## Calculated surface energy and mean nearest-neighbour distance for films with (001) faces

Here are 18 films with (001) faces with their surface energy and mean nearest-neighbour distance. These values come from EAM calculations run in LAMMPS 22 Jul 2025.

| crystal | crystal structure | film | surface energy (J/m²) | mean nearest-neighbour distance (Å) |
|---|---|---|---|---|
| TiW2(001) | Fmmm | 13.3 Å | 2.82 | 2.7470 |
| CoCu2(001) | I4/mmm | 16.5 Å | 1.47 | 2.5264 |
| Ta2Mo(001) | Fmmm | 6.8 Å | 2.14 | 2.7484 |
| Fe2Co(001) | Fmmm | 12.1 Å | 1.53 | 2.4596 |
| AlNi(001) | P2_13 | 6.9 Å | 1.82 | 2.3992 |
| Nb(001) | bcc | 11.6 Å | 2.36 | 2.7889 |
| AgAu4(001) | C2/m | 18.4 Å | 1.28 | 2.8024 |
| Fe2Ni3(001) | Immm | 12.6 Å | 1.96 | 2.4762 |
| AlCu(001) | C2/m | 4.3 Å | 1.44 | 2.4130 |
| Ru(001) | fcc | 15.2 Å | 2.87 | 2.7118 |
| Mo(001) | bcc | 6.3 Å | 2.47 | 2.7180 |
| FeCo(001) | Imma | 4.0 Å | 1.76 | 2.4273 |
| Ni2Pd(001) | C2/c | 8.4 Å | 1.56 | 2.5343 |
| NiCu(001) | C2/m | 17.0 Å | 1.73 | 2.4949 |
| Pd(001) | fcc | 13.8 Å | 1.36 | 2.7158 |
| Zr2Cu(001) | I4/mmm | 22.1 Å | 1.30 | 2.8061 |
| CuAg(001) | C2/m | 4.3 Å | 1.20 | 2.6071 |
| Pt(001) | fcc | 6.0 Å | 2.15 | 2.6997 |

Of all the entries, CuAg(001) has the lowest surface energy (1.20 J/m²), while Ru(001) has the highest (2.87 J/m²). If you compare the mean nearest-neighbour distance column with the surface energy column, there is no clear pattern between them in this set.